**Worked example with crystals that contain fluorine: volume per atom, density and band gap**

Below you will find 13 crystals that contain fluorine. Their volume per atom, density and band gap were calculated with PBE, and SIESTA was the program used. The mean atomic mass in the table is not a calculated result. It follows directly from the chemical formula.

```
crystal    structure  volume per atom (Å³)  mean atomic mass (u)  density (g/cm³)  band gap (eV)
Rb2KVF6        Fm-3m                17.876                 37.50            3.483           0.00
Rb2CrF6        Fm-3m                17.886                 37.44            3.475           0.00
Na2ScCuF6      Fm-3m                14.825                 26.85            3.007           0.21
AgAuF4        I4/mcm                15.521                 63.47            6.791           0.74
MoF3            R-3c                13.908                 38.24            4.565           1.57
Ag2PtF6        P-3m1                14.016                 58.31            6.909           1.91
Li2BrF          Pmmn                15.156                 28.20            3.089           3.69
LaOF            R-3m                16.185                 57.97            5.947           4.33
Na2BrF        P4/mmm                21.616                 36.22            2.782           4.49
Mg3CdF8         Cmcm                12.717                 28.11            3.671           4.94
RbAlF4        P4/mbm                14.301                 31.41            3.647           6.96
BaF2            Pnma                18.187                 58.44            5.336           7.01
SrF2            Pnma                15.139                 41.87            4.593           7.06
```

As a general pattern, the mean atomic mass tends to be higher where the density is higher. Some crystals may not follow it. Not every pair follows it. Compare Mg3CdF8 and Rb2CrF6: the density of Mg3CdF8 is 3.671 g/cm³, that of Rb2CrF6 is 3.475 g/cm³, but for the mean atomic mass we find 28.11 u for Mg3CdF8 and 37.44 u for Rb2CrF6, so the mean atomic mass of Mg3CdF8 is lower. Since density is mean atomic mass divided by volume per atom, heavier atoms can be outweighed by a larger volume. That is what happens for Rb2CrF6: its volume per atom is 17.886 Å³, against 12.717 Å³ for Mg3CdF8, so it ends up less dense despite its heavier atoms. Looking down the column, Ag2PtF6 has the highest density in the table (6.909 g/cm³), while Na2BrF has the lowest (2.782 g/cm³). PBE usually gives volumes slightly larger than measured ones, and so densities slightly too low.